The table lists mean nearest-neighbour distance and density for 14 crystals of space group Imm2 that contain arsenic, calculated with PBEsol in VASP 6.6.1. The mean atomic mass in the table comes from the formula of each crystal rather than from the calculations.

| crystal | mean nearest-neighbour distance (Å) | density (g/cm³) | mean atomic mass (u) |
|---|---|---|---|
| Al3AsPN | 2.182 | 3.26 | 33 |
| Al4GaAs3P2 | 2.409 | 3.53 | 46 |
| Al2GaAs2P | 2.397 | 3.84 | 51 |
| B5As2P3 | 1.970 | 3.99 | 30 |
| Al6GaInAs8 | 2.467 | 4.18 | 59 |
| Al2InSbAs2 | 2.525 | 4.61 | 73 |
| Al2Ga2InAs5 | 2.477 | 4.76 | 68 |
| Ga2InAsP2 | 2.403 | 4.80 | 65 |
| Al2InAsN2 | 2.051 | 4.93 | 45 |
| GaIn4As3P2 | 2.504 | 5.24 | 82 |
| Ga2B3AsN4 | 1.781 | 5.36 | 30 |
| GaIn2SbAs2 | 2.550 | 5.59 | 95 |
| GaIn2AsN2 | 2.107 | 6.40 | 67 |
| Nb6AsP5 | 2.517 | 6.89 | 66 |

Among these crystals, GaIn2SbAs2 has the largest mean nearest-neighbour distance, 2.550 Å, and Ga2B3AsN4 has the smallest, 1.781 Å. On the whole, mean atomic mass and mean nearest-neighbour distance rise together in this table: where the mean atomic mass is higher, the mean nearest-neighbour distance is mostly larger too. A departure from this pattern is seen for GaIn2AsN2 and Al4GaAs3P2. Their mean atomic masses are 67 u and 46 u, so GaIn2AsN2 has the higher mean atomic mass, but the mean nearest-neighbour distances are 2.107 Å and 2.409 Å, so the mean nearest-neighbour distance of GaIn2AsN2 is smaller.